# Crystals that contain copper, with formation energy and Fermi velocity

Here are 12 crystals that contain copper. The formation energy and Fermi velocity in each row come from LDA calculations run in SIESTA 5.4.2.

| crystal | formation energy (eV/atom) | mean Fermi velocity (×10⁵ m/s) |
|---|---|---|
| CuMo (P4/nmm) | 0.263 | 4.13 |
| NbCu (WC type) | 0.259 | 5.28 |
| CuMo3 (Cu3Au type) | 0.195 | 6.32 |
| CuRu3 (P-6m2) | 0.135 | 5.33 |
| CuPt (Amm2) | 0.133 | 4.73 |
| TiCu (WC type) | 0.090 | 3.14 |
| InCuPd2 (P3m1) | 0.020 | 5.68 |
| InNi2Cu (F-43m) | 0.015 | 5.92 |
| Ni2CuSn (F-43m) | -0.029 | 6.45 |
| Cu3Pt (R-3m) | -0.039 | 9.05 |
| Al2Cu (antifluorite) | -0.164 | 11.48 |
| ZrZnCu2 (Heusler) | -0.290 | 5.78 |

Crystals with a higher formation energy mostly have a lower Fermi velocity. TiCu and NbCu are one counterexample. The formation energy of NbCu (0.259 eV/atom) is higher than that of TiCu (0.090 eV/atom), but the Fermi velocity of NbCu (5.28 ×10⁵ m/s) is higher than that of TiCu (3.14 ×10⁵ m/s). The formation energy ranges from -0.290 eV/atom for ZrZnCu2 up to 0.263 eV/atom for CuMo.